# Crystals of two elements compared by formation energies

The table lists the formation energies of 13 crystals of two elements, calculated with PBE+D3 in CP2K. Mean atomic masses are taken from the formula and were not calculated.

```
crystal  structure  mean atomic mass (u)  formation energy (eV/atom)
GaSe         P-6m2                    74                       -0.63
BaSi6         Cmcm                    44                       -0.13
SnS2         Fd-3m                    61                       -0.42
GeTe2     P4_2/nmc                   109                        0.03
GaTe         P-6m2                    99                       -0.39
BaLi2       P6/mmm                    50                        0.02
Ge9Sn         Imm2                    77                        0.02
LaZn2         Imma                    90                       -0.33
Al5Cd         P2/m                    41                        0.06
SiP2          Pa-3                    30                       -0.20
ZnF2      fluorite                    34                       -2.17
Al5Hg         P2/m                    56                        0.09
Sb2Se3        Pnnm                    96                       -0.20
```

Across these entries, mean atomic mass and formation energy vary without a clear connection. Al5Hg has the highest formation energy in the table (0.09 eV/atom), and ZnF2 has the lowest (-2.17 eV/atom).